Below are 8 films that contain oxygen with their band gap, ionisation energy and electron affinity. All values were calculated with PBE0 in the unnamed code. I should mention that the crystal structures were relaxed beforehand with r2SCAN, not with the method used here.

| crystal | crystal structure | film | band gap (eV) | ionisation energy (eV) | electron affinity (eV) |
|---|---|---|---|---|---|
| YPO4(110) | I4_1/amd | 12.2 Å | 7.23 | 8.908 | 1.680 |
| KSbO3(10-11) | R-3 | 18.2 Å | 5.04 | 6.299 | 1.260 |
| NbAlO4(010) | Pbcn | 16.9 Å | 4.94 | 8.275 | 3.332 |
| Zn2SiO4(010) | Pbam | 4.7 Å | 4.07 | 6.390 | 2.319 |
| SrBiClO2(100) | Cmcm | 11.4 Å | 3.58 | 7.209 | 3.627 |
| CdSnO3(11-20) | R-3 | 8.2 Å | 3.38 | 8.179 | 4.799 |
| Sr2GaSbO6(100) | I4/m | 11.0 Å | 3.32 | 7.413 | 4.090 |
| ZrSO(100) | P4/nmm | 10.7 Å | 3.11 | 6.895 | 3.784 |

Of all the crystals here, YPO4(110) has the largest band gap (7.23 eV) and ZrSO(100) the smallest (3.11 eV). Broadly, the larger the electron affinity, the smaller the band gap, though the rule is not strict. Take CdSnO3(11-20) and ZrSO(100), which do not fit: the electron affinity of CdSnO3(11-20) is larger (4.799 eV, against 3.784 eV for ZrSO(100)), whilst its band gap is larger (3.38 eV, against 3.11 eV).